Comparing basal-plane Drude plasma energy and c-axis product of resistivity and mean free path in crystals that contain tin

Let me start with what is in the table: 6 crystals that contain tin and their basal-plane Drude plasma energy and c-axis product of resistivity and mean free path, each value from an unnamed-code calculation with r2SCAN. For the structures, we used ones already relaxed with PBEsol, a separate method from the one used here.

```
crystal             basal-plane Drude plasma energy (eV)  c-axis product of resistivity and mean free path (×10⁻¹⁶ Ω m²)
In5Sn (R32)                                        9.673                                                             8.5
InAuPd2Sn2 (P-3m1)                                 7.198                                                            10.8
AgSn3 (P-6m2)                                      8.636                                                            11.8
AgAuPd2Sn2 (P-3m1)                                 6.810                                                            22.5
CaSn2Sb2 (P-3m1)                                   3.754                                                            52.8
PtSnO2 (R-3m)                                      5.397                                                            57.7
```

On the whole, c-axis product of resistivity and mean free path and basal-plane Drude plasma energy pull in opposite directions, in the sense that crystals whose c-axis product of resistivity and mean free path is larger mostly have a lower basal-plane Drude plasma energy. One exception is AgSn3 against InAuPd2Sn2: AgSn3 has the larger c-axis product of resistivity and mean free path (11.8 ×10⁻¹⁶ Ω m² against 10.8 ×10⁻¹⁶ Ω m²), yet its basal-plane Drude plasma energy is higher, 8.636 eV against 7.198 eV. Of all the crystals here, In5Sn gives the highest basal-plane Drude plasma energy, 9.673 eV, and CaSn2Sb2 the lowest basal-plane Drude plasma energy, 3.754 eV.